**Computed maximum shift of a host atom, defect formation energy and outward shift of the neighbours of molybdenum vacancies**

Using SevenNet at the SevenNet-l3i5+D3(BJ) level, we obtain the maximum shift of a host atom, defect formation energy and outward shift of the neighbours of 11 molybdenum vacancies, listed in the table.

| crystal | crystal structure | defect | max. shift of a host atom (Å) | defect formation energy (eV) | mean outward shift of neighbours (Å) |
|---|---|---|---|---|---|
| Mo2SeS3 | P3m1 | Mo vacancy (next to 6 S), cell of 23 atoms | 0.05 | 5.02 | −0.038 |
| MoSe2 | P6_3/mmc | Mo vacancy, cell of 23 atoms | 0.06 | 3.61 | −0.060 |
| WMoTeS3 | P3m1 | Mo vacancy, cell of 23 atoms | 0.06 | 4.95 | −0.030 |
| WMoSe4 | P-6m2 | Mo vacancy, cell of 23 atoms | 0.06 | 3.66 | −0.064 |
| WMo3S8 | Pmm2 | Mo vacancy (site 2 of 3), cell of 23 atoms | 0.06 | 5.03 | −0.052 |
| Mo4Se7S | P3m1 | Mo vacancy (site 2 of 4), cell of 35 atoms | 0.09 | 3.58 | −0.084 |
| Mo2Se3S | P3m1 | Mo vacancy (next to 3 S and 3 Se), cell of 23 atoms | 0.09 | 4.18 | −0.046 |
| Mo2TeSeS2 | P3m1 | Mo vacancy (next to 3 S and 3 Se), cell of 23 atoms | 0.10 | 4.20 | −0.029 |
| WMoSe2S2 | Pm | Mo vacancy (next to 2 S and 4 Se), cell of 23 atoms | 0.10 | 4.01 | −0.070 |
| W2Mo2Se7S | P3m1 | Mo vacancy (next to 3 S and 3 Se), cell of 35 atoms | 0.10 | 4.17 | −0.059 |
| WMoTeSe3 | P3m1 | Mo vacancy (next to 3 Se and 3 Te), cell of 35 atoms | 0.11 | 2.60 | −0.102 |

The outward shift of the neighbours and the defect formation energy tend to move together: where the outward shift of the neighbours is larger, the defect formation energy is usually higher too. A comparison of the Mo vacancy in Mo2TeSeS2 and the Mo vacancy in WMo3S8 runs against this tendency. The Mo vacancy in Mo2TeSeS2 has the larger outward shift of the neighbours of the two (−0.029 Å against −0.052 Å), while its defect formation energy (4.20 eV) is lower than that of the Mo vacancy in WMo3S8 (5.03 eV). The Mo vacancy in MoSe2 and the Mo vacancy in WMoSe2S2 also depart from the tendency. The Mo vacancy in MoSe2 has the larger outward shift of the neighbours of the two, at −0.060 Å against −0.070 Å, yet its defect formation energy of 3.61 eV is lower than the 4.01 eV of the Mo vacancy in WMoSe2S2. The 8 crystals that contain sulfur have a mean outward shift of the neighbours of −0.051 Å, and the others have one of −0.075 Å. The outward shift of the neighbours is largest for the Mo vacancy in Mo2TeSeS2, at −0.029 Å, and smallest for the Mo vacancy in WMoTeSe3, at −0.102 Å. The defects are neutral, and their energies refer to atoms exchanged with the pure elements.